For 16 crystals of two elements, bulk modulus and volume per atom were computed with PBE, using GPAW 26.7.0, and are collected below. Volumes from PBE tend to be slightly larger than measured ones, which makes the densities slightly too low.

```
crystal     structure  bulk modulus (GPa)  volume per atom (Å³)
SiGe               Pm                75.0                 22.09
WO3            P4/nmm               144.3                 14.30
Cu2O            Pn-3m               117.4                 13.45
NbRe2          I4/mmm               293.3                 15.91
ZrRu3      Cu3Au type               224.3                 15.45
Ge3C               Cm                84.9                 17.55
AlGa             R-3m                62.2                 17.61
ZnTe      zinc blende                44.0                 29.32
SnC          wurtzite               124.9                 16.33
Au3Pt      Cu3Au type               159.9                 17.51
InBi         wurtzite                31.2                 39.80
PdSi        CsCl type               150.4                 14.43
NbMo        CsCl type               215.5                 16.76
NaBr        rock salt                19.4                 27.47
AuPt          WC type               187.1                 16.88
Hg2Sn    antifluorite                33.4                 29.62
```

Looking down the bulk modulus column, the values run from 19.4 GPa for NaBr to 293.3 GPa for NbRe2. On the whole, bulk modulus and volume per atom move in opposite directions. Where the bulk modulus is higher, the volume per atom is mostly smaller. Not every pair follows the tendency. The bulk modulus of NbMo is higher than that of Cu2O (215.5 GPa versus 117.4 GPa), while its volume per atom of 16.76 Å³ is larger than the 13.45 Å³ of Cu2O.